For each of 10 point defects in crystals that contain antimony, the table gives the distance to the site's neighbours and change in volume per atom as calculated with LDA in VASP.

```
crystal      crystal structure                                                              defect  mean distance to neighbours (Å)  change in volume (%)
SrAlAg2Sb                 I4mm                                          Ba-doped, cell of 25 atoms                            3.531                 1.218
NiSnSb2                    R3m                                          In-doped, cell of 28 atoms                            2.988                -0.325
ScNbCo2Sb2                 R3m                                          Lu-doped, cell of 24 atoms                            2.831                 0.930
AlSb                     I-4m2                   12.5% Sn, −1.5% biaxial strain in the (001) plane                            2.811                 2.085
Ga3SbAsP                  P3m1                                          Hg-doped, cell of 24 atoms                            2.639                 0.997
Ga3Sb2As                  P3m1  Sn-doped, +3% biaxial strain in the (0001) plane, cell of 24 atoms                            2.600                 0.293
TaNb5Sb6                    Cm                                                            16.7% Si                            2.589                -3.369
Pt5SiSb                 P4/mmm                                                              20% Ir                            2.441                -1.120
GaInB2Sb2P2               P3m1                                                            16.7% Si                            2.232                -0.962
SbPO5                     C2/c                                          Cl-doped, cell of 28 atoms                            2.018                 6.265
```

Across the table, the change in volume per atom and the distance to the site's neighbours vary without a clear pattern between them. The change in volume per atom is largest for Cl-doped SbPO5 (6.265 %) and smallest for TaNb5Sb6 with 16.7% Si (-3.369 %).